Calculations with LDA in GPAW were carried out for 12 films that contain zinc, and the resulting electron affinity and band gap are tabulated below.

```
crystal          crystal structure                     film  electron affinity (eV)  band gap (eV)
Zn2AsBr(11-20)                 R3m                    4.1 Å                    3.62          2.318
ZnHg4Te5(100)                 Imm2                    9.0 Å                    4.29          0.786
ZnCdSb3I(010)                   Cc                   10.0 Å                    4.59          0.315
ZnCdHgS3(010)                 Imm2                    5.9 Å                    4.50          1.311
Zn2CdTe3(11-20)               P3m1                    6.5 Å                    3.97          1.430
ZnHgTeSe(11-20)                R3m                    8.5 Å                    4.32          1.099
MgZn2TeS2(010)                   –  12 Å, Te at the surface                    3.62          1.102
MgZn2SeS2(010)                   –  12 Å, Se at the surface                    3.70          2.109
ZnCd2Te2Se(010)               Imm2                   10.9 Å                    4.30          1.008
ZnSe(110)              zinc blende                    5.9 Å                    4.00          1.805
ZnGeAs2(110)                 I-42d                    4.0 Å                    4.58          0.960
ZnTe(11-20)               wurtzite                    4.2 Å                    3.11          2.666
```

The largest electron affinity in the table is found for ZnCdSb3I(010), at 4.59 eV, and the smallest electron affinity for ZnTe(11-20), at 3.11 eV. As a rule, though not without exceptions, the band gap is smaller for those crystals whose electron affinity is larger. If ZnCdHgS3(010) is compared with ZnHg4Te5(100), the tendency is seen to be reversed. The electron affinity of ZnCdHgS3(010) (4.50 eV) is larger than that of ZnHg4Te5(100) (4.29 eV), whereas its band gap (1.311 eV) is larger than that of ZnHg4Te5(100) (0.786 eV). For the 4 crystals that contain cadmium, the electron affinity averages 4.34 eV. The remaining crystals average 3.91 eV.